**Table of density of states near the Fermi level and work function for films that contain antimony**

We look at 11 films that contain antimony. The table gives their density of states near the Fermi level and work function. The values were calculated in the unnamed code with r2SCAN. Structure relaxation was done earlier, with PBEsol.

\begin{tabular}{lrrrr}
\hline
crystal & crystal structure & film & DOS within 0.2 eV of the Fermi level (states/eV per atom) & work function (eV) \\
\hline
Y2Mn2AlSb(010) & Amm2 & 7.9 Å & 0.7 & 3.355 \\
Ba2SrPt3Sb3(10-10) & R32 & 9.1 Å & 0.5 & 3.408 \\
SnSb(100) & I-4m2 & 5.9 Å & 0.5 & 3.907 \\
AuSn2Sb2(001) & C2/c & 13.0 Å & 0.4 & 4.205 \\
Ni3Sn2Sb2(001) & C2/m & 5.1 Å & 0.5 & 4.325 \\
TiSb2(101) & I4/mcm & 6.5 Å & 0.5 & 4.382 \\
MnSb(11-20) & – & 8 Å, Mn at the surface & 0.4 & 4.415 \\
NiSbSe(001) & P2\_13 & 6.0 Å & 0.7 & 4.637 \\
GaPd2Sb(100) & Pmn2\_1 & 7.4 Å & 0.4 & 4.645 \\
CdSnSb2(11-20) & R3m & 6.9 Å & 0.5 & 4.936 \\
Co2SbAs(010) & Cm & 16.4 Å & 0.6 & 5.025 \\
\hline
\end{tabular}

There is no clear connection between the work function and the density of states near the Fermi level in these data.